### Crystals with the rock-salt structure: minimum direct gaps

Table lists 7 crystals with the rock-salt structure with minimum direct gaps, calculated with PBEsol+SOC in Elk. Input structures: relaxed with PBE. Mean atomic mass: taken from the formula, not computed.

```
crystal,minimum direct gap (eV),mean atomic mass (u)
BaO,1.9,76.7
BaSe,2.0,108.2
MgSe,2.2,51.6
SrSe,2.6,83.3
CaSe,2.8,59.5
CaO,3.9,28.0
MgO,4.4,20.2
```

- Where the minimum direct gap is larger, the mean atomic mass is mostly lower.
- Counterexample: minimum direct gap of BaSe is larger than that of BaO (2.0 eV, 1.9 eV), yet the mean atomic mass of BaSe is higher (108.2 u, 76.7 u).
- 4 crystals contain selenium. Their mean minimum direct gap is 2.4 eV, against 3.4 eV for the rest.